### Crystals of three elements: band gaps

For 10 crystals of three elements, band gaps were calculated with PBEsol using SIESTA and are tabulated below. The crystal structures had been relaxed with rev-vdW-DF2 before these calculations. Unlike the other columns, the mean atomic mass is taken from the formula.

| crystal | mean atomic mass (u) | band gap (eV) |
|---|---|---|
| PtMoSe4 (P3m1) | 101.2 | 0.0 |
| MgP2H8 (P-3m1) | 8.6 | 0.0 |
| CdPb5S6 (Cmm2) | 111.7 | 0.2 |
| Sc2Ge2Te5 (P-3m1) | 97.0 | 0.6 |
| GeSnS3 (P2_1/c) | 57.5 | 1.2 |
| AgBiS2 (P3m1) | 95.2 | 1.3 |
| MgIn2H8 (P-3m1) | 23.8 | 2.8 |
| MgGa2H8 (P-3m1) | 15.6 | 3.4 |
| MgAl2H8 (P-3m1) | 7.8 | 4.2 |
| MgB2H8 (P-3m1) | 4.9 | 4.4 |

In the series MgB2H8 4.4 eV, MgAl2H8 4.2 eV, MgGa2H8 3.4 eV, MgIn2H8 2.8 eV, one element moves down its group and the band gap falls at each step. Where the band gap is larger, the mean atomic mass is mostly lower. AgBiS2 is an exception: its band gap is larger than that of MgP2H8 (1.3 eV against 0.0 eV), yet its mean atomic mass is higher (95.2 u against 8.6 u). Averaged over the 5 crystals that contain magnesium, the band gap is 3.0 eV. Over the others it is 0.7 eV. PBEsol usually gives band gaps below the measured ones.